## Table of maximum gap near the Fermi level, defect formation energy and maximum shift of a host atom for point defects in crystals that contain carbon

The values in the following table are the maximum gap near the Fermi level, defect formation energy and maximum shift of a host atom of 8 point defects in crystals that contain carbon. I obtained them from r2SCAN calculations carried out in the unnamed plane-wave code.

| crystal | crystal structure | defect | max. gap near the Fermi level (eV) | defect formation energy (eV) | max. shift of a host atom (Å) |
|---|---|---|---|---|---|
| HgSnCO | R3m | C vacancy, cell of 63 atoms | 0.237 | 0.30 | 0.2 |
| Na2PtC2 | P-3m1 | C vacancy, cell of 29 atoms | 0.372 | 4.09 | 0.3 |
| Y2CS | R-3m | S interstitial, cell of 29 atoms | 0.486 | 1.30 | 1.2 |
| Si5GeC4 | I-4 | H interstitial, cell of 41 atoms | 0.798 | 2.02 | 0.7 |
| TiSi2C3 | I-4m2 | C-on-Si antisite, cell of 54 atoms | 1.049 | 4.45 | 0.3 |
| SiC4 | R-3m | C-on-Si antisite, cell of 70 atoms | 1.523 | 1.81 | 0.2 |
| SiC | P6_3mc | Ag interstitial, cell of 73 atoms | 2.419 | 11.29 | 0.2 |
| K2CO3 | C2/c | O vacancy (site 2 of 2), cell of 35 atoms | 3.248 | 4.85 | 0.3 |

Of the crystals listed, the O vacancy in K2CO3 has the largest maximum gap near the Fermi level, 3.248 eV, and the C vacancy in HgSnCO the smallest, 0.237 eV. I see a general tendency for the defect formation energy to be higher in crystals whose maximum gap near the Fermi level is larger. Compare the C-on-Si antisite in SiC4 and the C vacancy in Na2PtC2. Although the maximum gap near the Fermi level of the C-on-Si antisite in SiC4 (1.523 eV) is larger than that of the C vacancy in Na2PtC2 (0.372 eV), the defect formation energy of the C-on-Si antisite in SiC4 (1.81 eV) is lower than that of the C vacancy in Na2PtC2 (4.09 eV).

Defect energies in this entry are for neutral defects whose atoms are exchanged with the pure elements.